We start with 15 crystals of space group R-3m that contain oxygen. Their shear modulus and density were calculated with MACE-MPA-0+D3(BJ) in MACE, and the table shows the results. Calculations of this kind do not tell us whether all of these crystals can actually be made, and some of them exist only on paper.

```json
[
  {"crystal": "LuAl2CNO", "shear modulus (GPa)": 120.8, "density (g/cm³)": 6.44},
  {"crystal": "ZrHf3O8", "shear modulus (GPa)": 107.4, "density (g/cm³)": 9.62},
  {"crystal": "Zn2Al3GaO8", "shear modulus (GPa)": 92.9, "density (g/cm³)": 4.93},
  {"crystal": "MgZnO2", "shear modulus (GPa)": 84.6, "density (g/cm³)": 5.22},
  {"crystal": "Zn2AlGa3O8", "shear modulus (GPa)": 78.2, "density (g/cm³)": 5.67},
  {"crystal": "Zr4BiSb3O14", "shear modulus (GPa)": 72.6, "density (g/cm³)": 6.35},
  {"crystal": "LiCoO2", "shear modulus (GPa)": 70.8, "density (g/cm³)": 4.92},
  {"crystal": "ScZn2Ga3O8", "shear modulus (GPa)": 70.0, "density (g/cm³)": 5.53},
  {"crystal": "AlGaCu2O4", "shear modulus (GPa)": 65.4, "density (g/cm³)": 5.64},
  {"crystal": "NaCoO2", "shear modulus (GPa)": 62.3, "density (g/cm³)": 4.92},
  {"crystal": "AlGaAu2O4", "shear modulus (GPa)": 61.9, "density (g/cm³)": 9.81},
  {"crystal": "AlGaAg2O4", "shear modulus (GPa)": 60.9, "density (g/cm³)": 6.67},
  {"crystal": "Pb4BiSb3O14", "shear modulus (GPa)": 57.2, "density (g/cm³)": 8.46},
  {"crystal": "CaZn3O4", "shear modulus (GPa)": 54.7, "density (g/cm³)": 5.75},
  {"crystal": "Ga3InCd2O8", "shear modulus (GPa)": 49.1, "density (g/cm³)": 6.56}
]
```

The series AlGaCu2O4 5.64 g/cm³, AlGaAg2O4 6.67 g/cm³, AlGaAu2O4 9.81 g/cm³ shows a group trend: as the element that changes moves down its group, the density grows step by step. We looked for a connection between shear modulus and density in these data but found none that is clear. A similar shear modulus does not guarantee a similar density. NaCoO2 has 62.3 GPa and AlGaAu2O4 has 61.9 GPa, yet their density values are 4.92 g/cm³ and 9.81 g/cm³.